For 10 crystals that contain oxygen, we calculated the minimum direct gap, density and volume per atom with PBEsol, using VASP 6.6.1. The results are collected in the table below.

| crystal | minimum direct gap (eV) | density (g/cm³) | volume per atom (Å³) |
|---|---|---|---|
| CaMgO2 (R-3m) | 4.332 | 3.50 | 11.432 |
| Li2PdO2 (Immm) | 1.762 | 4.94 | 10.241 |
| ZrTi2GeO8 (P-4m2) | 1.815 | 5.33 | 10.063 |
| Zr3TiO8 (Pmm2) | 2.823 | 5.76 | 10.808 |
| Sr2CaWO6 (Pmmn) | 2.877 | 5.76 | 14.267 |
| ZrZnO3 (R3c) | 3.669 | 5.85 | 11.613 |
| SrLa2ZrO6 (P2_1/c) | 2.764 | 5.90 | 15.562 |
| SbAsO4 (I4_1/a) | 2.252 | 5.99 | 12.054 |
| CsNb2BiO7 (P4/mmm) | 1.983 | 6.27 | 15.393 |
| CaHfTiSnO6 (F-43m) | 2.532 | 6.36 | 12.557 |

- CaMgO2 has the largest minimum direct gap in the table, 4.332 eV, and Li2PdO2 the smallest, 1.762 eV.
- Sorting by the volume per atom does not put the minimum direct gap in any recognisable order here.
- For the 3 entries that contain calcium, the minimum direct gap averages 3.247 eV. The remaining entries average 2.438 eV.

Not every crystal here is known to be makeable. Calculations of this kind cannot show that, and some of these crystals exist only on paper.